Crystals that contain sulfur, calculated degree of spin polarisation near the Fermi level and net spin moment per atom

This table holds calculated degree of spin polarisation near the Fermi level and net spin moment per atom for 10 crystals that contain sulfur. The calculations used LDA and were run in CP2K. All structures had first been relaxed using PBEsol.

```
crystal,degree of spin polarisation (%),net moment per atom (μB)
MnFeSeS (R3m),41,1.260
CrCuS2 (R3m),94,0.750
La2MnCrS6 (Fm-3m),63,0.686
La2VMnS6 (Fm-3m),59,0.516
NaVS2 (R3m),98,0.499
La2MnNiS6 (Fm-3m),12,0.347
KMnCu3S4 (P-43m),100,0.333
CoCu2SnS4 (I-42m),56,0.325
La2TiMnS6 (Fm-3m),8,0.311
VTl2CS (P-6m2),58,0.155
```

The highest degree of spin polarisation near the Fermi level is found for KMnCu3S4, with 100 %. The lowest is found for La2TiMnS6, with 8 %. The degree of spin polarisation near the Fermi level does not follow the net spin moment per atom in any clear way in these data. Splitting the table, the 4 crystals that contain lanthanum average 36 % in degree of spin polarisation near the Fermi level. The others average 74 %.